## Crystals of space group P-62m, net spin moment per atom and degree of spin polarisation near the Fermi level

This entry collects net spin moment per atom and degree of spin polarisation near the Fermi level of 10 crystals of space group P-62m. We calculated everything with PBEsol, using SIESTA 5.4.2. The mean atomic mass doesn't depend on the calculations at all. It follows from the formula.

| crystal | net moment per atom (μB) | degree of spin polarisation (%) | mean atomic mass (u) |
|---|---|---|---|
| MnAuP | 1.3 | 33 | 94 |
| CoRhAs | 0.4 | 87 | 79 |
| FeNiSb | 0.7 | 61 | 79 |
| Nb3Co3SiGe2 | 0.1 | 5 | 70 |
| FeNiAs | 0.5 | 50 | 63 |
| NbMnSi | 0.2 | 40 | 59 |
| Co2Si | 0.5 | 47 | 49 |
| FeNiP | 0.4 | 72 | 49 |
| MnCoP | 1.0 | 31 | 48 |
| MnNiP | 0.8 | 64 | 48 |

Of all crystals in the table, CoRhAs has the highest degree of spin polarisation near the Fermi level (87 %) and Nb3Co3SiGe2 the lowest degree of spin polarisation near the Fermi level (5 %). In this table, degree of spin polarisation near the Fermi level and net spin moment per atom don't show any clear relation. Splitting the table: the 3 crystals that contain silicon average 31 % in degree of spin polarisation near the Fermi level, the rest 57 %.